# Maximum gap near the Fermi level and maximum atomic spin moment calculated for point defects in crystals that contain chlorine

The table lists the maximum gap near the Fermi level and maximum atomic spin moment of 6 point defects in crystals that contain chlorine, calculated with HSEsol in VASP. The geometries were taken from an earlier relaxation with PBEsol.

| crystal | crystal structure | defect | max. gap near the Fermi level (eV) | max. spin moment of an atom (μB) |
|---|---|---|---|---|
| Cs2MnCl4 | I4/mmm | O interstitial, cell of 29 atoms | 4.037 | 4.504 |
| Cs4IClF2 | P4/m | Se-doped, cell of 32 atoms | 2.838 | 0.512 |
| K2PdCl4 | P4/mmm | K vacancy, +0.75% biaxial strain in the (001) plane, cell of 27 atoms | 2.652 | 0.124 |
| TiAsCl | – | Cl vacancy, sheet, cell of 35 atoms | 0.694 | 0.077 |
| CdCl2 | – | Cl vacancy, sheet, cell of 35 atoms | 3.307 | 0.071 |
| Li6MgCl8 | Fm-3m | Cl vacancy (6-fold site), cell of 29 atoms | 4.388 | 0.019 |

A plot of the maximum atomic spin moment against the maximum gap near the Fermi level would show no clear trend for this set. The largest maximum atomic spin moment belongs to the O interstitial in Cs2MnCl4 (4.504 μB). The smallest belongs to the Cl vacancy in Li6MgCl8 (0.019 μB).